Electronic permittivity and Poisson's ratio of crystals that contain nitrogen

The electronic permittivity and Poisson's ratio given here for 15 crystals that contain nitrogen are calculated values, obtained with r2SCAN in the unnamed plane-wave code.

| crystal | structure | electronic relative permittivity | Poisson's ratio |
|---|---|---|---|
| GaAlN2 | P4/mmm | 5.90 | 0.20 |
| Sc2InN3 | Immm | 8.39 | 0.23 |
| AlN | wurtzite | 4.20 | 0.24 |
| YSc2In2N5 | Imm2 | 8.35 | 0.24 |
| Sc3AlGaInN6 | Cm | 8.02 | 0.25 |
| Al2GaN3 | P3m1 | 4.56 | 0.25 |
| Al5AsN4 | I-4 | 5.56 | 0.25 |
| Si5GeN8 | I-4 | 4.52 | 0.26 |
| Al3GaIn2N6 | P31m | 5.26 | 0.28 |
| ScGa5N6 | R3 | 5.64 | 0.29 |
| ScAlIn2N4 | P-42m | 6.05 | 0.32 |
| Sc2AlIn3N6 | Cm | 6.22 | 0.33 |
| ScN | zinc blende | 6.06 | 0.35 |
| Zr2N2O | I4/mmm | 5.30 | 0.38 |
| Hf3N4 | I-43d | 10.08 | 0.40 |

The electronic permittivity shows no clear dependence on the Poisson's ratio among these crystals. The Poisson's ratio ranges from 0.20 for GaAlN2 to 0.40 for Hf3N4.